Computed band gap and effective electron mass for crystals that contain tellurium

Calculations with PBE+D3(BJ), performed in CP2K 2026.2, provide the band gap and effective electron mass of the 9 crystals that contain tellurium shown below. The crystal structures were relaxed beforehand with r2SCAN. As a quantity determined by the formula, the mean atomic mass is not among the calculated results.

```
crystal        structure  band gap (eV)  mean atomic mass (u)  electron mass (mₑ)
K2TeBr6           P4/mnc          2.152                 76.14                0.62
Cs2Te3            Cmc2_1          0.515                129.72                0.45
Mg3TeSeS            P3m1          1.535                 51.92                0.22
LiInTe2            I-42d          1.387                 94.24                0.17
MgCd2TeS2             Cc          1.206                 73.47                0.14
MgCd2Te2S           Imm2          0.868                 89.40                0.11
Mg2Cd4Te5S            Cm          0.925                 97.36                0.10
MgCd2Te3            Imm2          1.060                105.32                0.09
Mg2ZnCd2HgTe6         C2          0.808                108.75                0.07
```

Of the crystals listed, K2TeBr6 has the largest band gap, at 2.152 eV, and Cs2Te3 has the smallest, at 0.515 eV. As a rule, though with some exceptions, the band gap is smaller for crystals whose mean atomic mass is higher. The tendency does not hold for MgCd2Te3 and MgCd2Te2S: MgCd2Te3 has the higher mean atomic mass of the two, 105.32 u against 89.40 u, but its band gap, 1.060 eV, is larger than that of MgCd2Te2S, 0.868 eV. For the 5 crystals that contain cadmium, the mean band gap comes to 0.973 eV, whereas the other crystals average 1.397 eV.

Calculations of this kind do not show whether all of these crystals can be made, and some of them exist only on paper.